## Effective electron mass and mean nearest-neighbour distance in crystals of three elements

The table lists the calculated effective electron mass and mean nearest-neighbour distance of 12 crystals of three elements, obtained with rev-vdW-DF2 in VASP.

```
crystal,structure,electron mass (mₑ),mean nearest-neighbour distance (Å)
Sb2TeSe2,R3m,0.15,2.932
Y2Ge2Te5,P-3m1,0.18,2.991
BiTeCl,P6_3mc,0.19,3.004
Sb3As5Se12,Pm,0.32,2.555
PdPt3S8,R-3m,0.35,2.396
ZnPbSe2,P3m1,0.35,2.589
Lu2Ge2O5,P-3m1,0.37,2.262
TeH2O4,P2_12_12_1,0.58,1.343
H2SeO4,P2_12_12_1,0.64,1.275
InB5N6,Cm,0.64,1.513
AlB3N4,Pmm2,1.05,1.502
CrMo3O12,Pm,1.45,1.740
```

The effective electron mass ranges from 0.15 mₑ for Sb2TeSe2 to 1.45 mₑ for CrMo3O12. The effective electron mass broadly runs against the mean nearest-neighbour distance: crystals whose mean nearest-neighbour distance is larger mostly have a smaller effective electron mass. The tendency does not hold for CrMo3O12 and TeH2O4: the mean nearest-neighbour distance of CrMo3O12 is larger (1.740 Å against 1.343 Å), while its effective electron mass is larger (1.45 mₑ against 0.58 mₑ). The effective electron mass averages 0.27 mₑ among the 4 crystals that contain tellurium and 0.65 mₑ among the rest.